### Density and mean nearest-neighbour distance for a set of crystals that contain niobium

Table contents: density and mean nearest-neighbour distance of 18 crystals that contain niobium, from WC calculations performed with Quantum ESPRESSO. Mean atomic mass is determined by the formula and was not computed.

| crystal | structure | mean atomic mass (u) | density (g/cm³) | mean nearest-neighbour distance (Å) |
|---|---|---|---|---|
| TaNbBi2 | Imm2 | 173 | 12.77 | 2.855 |
| TaNb2 | cubic Laves | 122 | 11.15 | 2.838 |
| NbAg | P4/mmm | 100 | 9.84 | 2.760 |
| Nb3Sn | Cu3Au type | 99 | 9.00 | 2.960 |
| TaNbN | P4/nmm | 96 | 12.33 | 2.209 |
| TaNbP2 | Imm2 | 84 | 8.93 | 2.519 |
| NbAs | I4_1md | 84 | 8.05 | 2.611 |
| NbWC2 | P-6m2 | 75 | 11.50 | 2.204 |
| TaNbCN | P-6m2 | 75 | 11.29 | 2.219 |
| TaNbC2 | P4/mmm | 74 | 11.19 | 2.227 |
| TaNbC2 | P-6 | 74 | 10.29 | 2.154 |
| NbV | CsCl type | 72 | 7.79 | 2.710 |
| LuNbO4 | P-4m2 | 55 | 8.49 | 2.050 |
| NbN | WC type | 53 | 8.28 | 2.221 |
| TiNbC2 | P4/mmm | 41 | 6.48 | 2.184 |
| NbB2 | P6/mmm | 38 | 6.95 | 2.001 |
| NbCoO4 | Cmmm | 36 | 5.91 | 1.911 |
| NbAlO4 | P-4m2 | 31 | 5.23 | 1.903 |

The mean nearest-neighbour distance ranges from 1.903 Å for NbAlO4 to 2.960 Å for Nb3Sn. Crystals with a higher mean atomic mass tend to have a larger mean nearest-neighbour distance. TaNbN deviates from this trend: its mean atomic mass (96 u) exceeds that of NbV (72 u), yet its mean nearest-neighbour distance (2.209 Å) is smaller than that of NbV (2.710 Å).